Point defects in crystals that contain silicon compared by change in volume per atom, maximum atomic spin moment and distance to the site's neighbours

Each of the 11 point defects in crystals that contain silicon in the table has its change in volume per atom, maximum atomic spin moment and distance to the site's neighbours listed, as calculated with PBE in VASP.

<table>
<tr><th>crystal</th><th>crystal structure</th><th>defect</th><th>change in volume (%)</th><th>max. spin moment of an atom (μB)</th><th>mean distance to neighbours (Å)</th></tr>
<tr><td>Si2GeN4</td><td>I-42d</td><td>25% In</td><td>10.756</td><td>0.17</td><td>2.0455</td></tr>
<tr><td>ZnSiO3</td><td>R32</td><td>Sb-doped, cell of 40 atoms</td><td>4.116</td><td>0.22</td><td>2.1200</td></tr>
<tr><td>SiGeO4</td><td>P2_1</td><td>Ga-doped, cell of 24 atoms</td><td>3.347</td><td>0.18</td><td>1.8378</td></tr>
<tr><td>Hf2SiGeO8</td><td>I-4</td><td>In-doped, cell of 24 atoms</td><td>2.084</td><td>0.08</td><td>2.2973</td></tr>
<tr><td>VNiSi</td><td>half-Heusler</td><td>Nb-doped, cell of 24 atoms</td><td>1.615</td><td>1.13</td><td>2.4013</td></tr>
<tr><td>HfSiC2</td><td>R3m</td><td>Sb-doped, +2.25% biaxial strain in the (0001) plane, cell of 28 atoms</td><td>1.594</td><td>0.08</td><td>2.2333</td></tr>
<tr><td>SiO2</td><td>C2</td><td>P-doped, cell of 24 atoms</td><td>1.159</td><td>0.37</td><td>2.2414</td></tr>
<tr><td>HfSi2SnO8</td><td>I-4m2</td><td>Sb-doped, cell of 48 atoms</td><td>0.803</td><td>0.28</td><td>2.2552</td></tr>
<tr><td>Ni3Si</td><td>Cu3Au type</td><td>16.7% Co</td><td>-0.344</td><td>0.33</td><td>2.4760</td></tr>
<tr><td>Co2NiSiGe</td><td>P-6m2</td><td>Fe-doped, +1.5% biaxial strain in the (0001) plane, cell of 30 atoms</td><td>-0.755</td><td>1.05</td><td>2.4457</td></tr>
<tr><td>ZrPtSi</td><td>half-Heusler</td><td>V-doped, cell of 24 atoms</td><td>-1.649</td><td>1.18</td><td>2.5462</td></tr>
</table>

Si2GeN4 with 25% In tops the table in change in volume per atom with 10.756 %, while V-doped ZrPtSi comes last with -1.649 %. In most pairs, the crystal with the larger distance to the site's neighbours has the smaller change in volume per atom. Compare In-doped Hf2SiGeO8 with Sb-doped HfSiC2. With 2.2973 Å, In-doped Hf2SiGeO8 has a larger distance to the site's neighbours than Sb-doped HfSiC2 (2.2333 Å), and still its change in volume per atom of 2.084 % is larger than that of Sb-doped HfSiC2, which is 1.594 %.